Crystals that contain lithium: band gap and c-axis lattice thermal conductivity at 300 K

The band gap and c-axis lattice thermal conductivity at 300 K shown here for 8 crystals that contain lithium come from r2SCAN calculations run in VASP 6.6.1. Unlike the other columns, the mean atomic mass comes directly from the formula.

| crystal | band gap (eV) | mean atomic mass (u) | c-axis lattice thermal conductivity at 300 K (W/(m K)) |
|---|---|---|---|
| LiBO2 (I-42d) | 8.1 | 12.44 | 33.18 |
| LiAlC2O6 (R-3) | 5.4 | 15.39 | 5.09 |
| LiAlO2 (P4_12_12) | 5.5 | 16.48 | 20.77 |
| Li2SnN2 (P-3m1) | 2.6 | 32.12 | 7.21 |
| Li2HfN2 (P-3m1) | 2.3 | 44.08 | 7.68 |
| KLiZnTe2 (I-4m2) | 2.0 | 73.32 | 0.61 |
| LiCdSb (P6_3mc) | 0.5 | 80.37 | 2.26 |
| KLiCdTe2 (I-4m2) | 1.9 | 82.73 | 0.45 |

With 33.18 W/(m K), LiBO2 has the highest c-axis lattice thermal conductivity at 300 K listed, while KLiCdTe2 has the lowest at 0.45 W/(m K). Crystals with a larger band gap mostly have a higher c-axis lattice thermal conductivity at 300 K as well. Not every pair follows this. For LiAlC2O6, the band gap is larger than for Li2HfN2 (5.4 eV against 2.3 eV), but the c-axis lattice thermal conductivity at 300 K is lower (5.09 W/(m K) against 7.68 W/(m K)). Averaged over the 3 crystals that contain oxygen, the c-axis lattice thermal conductivity at 300 K is 19.68 W/(m K). For the rest it is 3.64 W/(m K).